Crystals of space group R-3m: effective electron mass, minimum direct gap and formation energy

Set: 7 crystals of space group R-3m. Quantities: effective electron mass, minimum direct gap and formation energy. Source: PBEsol calculations in VASP. The mean atomic mass is not a calculated result. It follows from the formula.

| crystal | electron mass (mₑ) | minimum direct gap (eV) | formation energy (eV/atom) | mean atomic mass (u) |
|---|---|---|---|---|
| Ba2AsCl | 0.43 | 1.0 | −1.73 | 96 |
| Cs4GeSnBr12 | 0.36 | 1.0 | −1.36 | 93 |
| Cs4GeSnCl12 | 0.60 | 2.3 | −1.54 | 64 |
| K4SeS | 0.33 | 2.2 | −1.08 | 45 |
| AlCuS2 | 0.38 | 2.0 | −0.73 | 39 |
| Si4Ge | 0.26 | 1.2 | 0.01 | 37 |
| MgO | 0.40 | 4.0 | −2.76 | 20 |

A higher formation energy usually goes with a smaller effective electron mass in this table. Cs4GeSnCl12 goes against this. Its formation energy is higher than that of MgO (−1.54 eV/atom against −2.76 eV/atom). Yet its effective electron mass is larger (0.60 mₑ against 0.40 mₑ). The effective electron mass spans from 0.26 mₑ for Si4Ge to 0.60 mₑ for Cs4GeSnCl12.